Calculated values (PBE, GPAW) of the densities of states near the Fermi level are tabulated for 15 crystals of space group P-3m1. Geometries: relaxed earlier with r2SCAN. The column of mean atomic mass was obtained from the formula alone.

| crystal | DOS within 0.2 eV of the Fermi level (states/eV per atom) | mean atomic mass (u) |
|---|---|---|
| CaZn2Sb2 | 0.04 | 83 |
| ZrHf2C3 | 0.14 | 81 |
| ZrTi2C3 | 0.15 | 37 |
| Al3Pt2 | 0.17 | 94 |
| Cd3TeSe2 | 0.23 | 104 |
| Al2PbC2 | 0.24 | 57 |
| Al2SnC2 | 0.24 | 39 |
| Zn3TeSe2 | 0.25 | 80 |
| ZrTa2C3 | 0.29 | 82 |
| YAl2Si2 | 0.33 | 40 |
| WMo3N4 | 0.37 | 66 |
| LaAl2Ge2 | 0.38 | 68 |
| LaAl2Ga2 | 0.46 | 66 |
| LaAl2As2 | 0.61 | 69 |
| LaAl2Sb2 | 0.64 | 87 |

In this set, the mean atomic mass and the density of states near the Fermi level appear unrelated. CaZn2Sb2 and ZrTa2C3 have nearly the same mean atomic mass (83 u and 82 u) but clearly different densities of states near the Fermi level (0.04 states/eV per atom and 0.29 states/eV per atom). The highest density of states near the Fermi level in the table is found for LaAl2Sb2 (0.64 states/eV per atom), the lowest for CaZn2Sb2 (0.04 states/eV per atom).